We calculated mean nearest-neighbour distance and elastic constant C33 for 9 crystals that contain iridium. All values come from PBEsol calculations carried out in the unnamed code.

| crystal | structure | mean nearest-neighbour distance (Å) | C33 (GPa) |
|---|---|---|---|
| Ti2Al2Cu2PtIr | P-4m2 | 2.617 | 209 |
| TiAl5Ir | P4/mmm | 2.580 | 221 |
| In2Ir | P4/mmm | 2.784 | 224 |
| CuIr | P4/mmm | 2.626 | 267 |
| SrGa2Ir3 | P6/mmm | 2.643 | 298 |
| Ta2CuIr | I4/mmm | 2.767 | 379 |
| NbIr2Mo5 | P-4m2 | 2.554 | 514 |
| YIr5 | P6/mmm | 2.684 | 543 |
| IrRu5 | R32 | 2.637 | 720 |

- Within this set, there is no evident tendency linking mean nearest-neighbour distance with elastic constant C33.
- Of all the entries, IrRu5 reaches the highest elastic constant C33 and Ti2Al2Cu2PtIr the lowest, with 720 GPa and 209 GPa respectively.
- Although the mean nearest-neighbour distance of SrGa2Ir3 (2.643 Å) is close to that of IrRu5 (2.637 Å), the two differ noticeably in elastic constant C33, with 298 GPa against 720 GPa.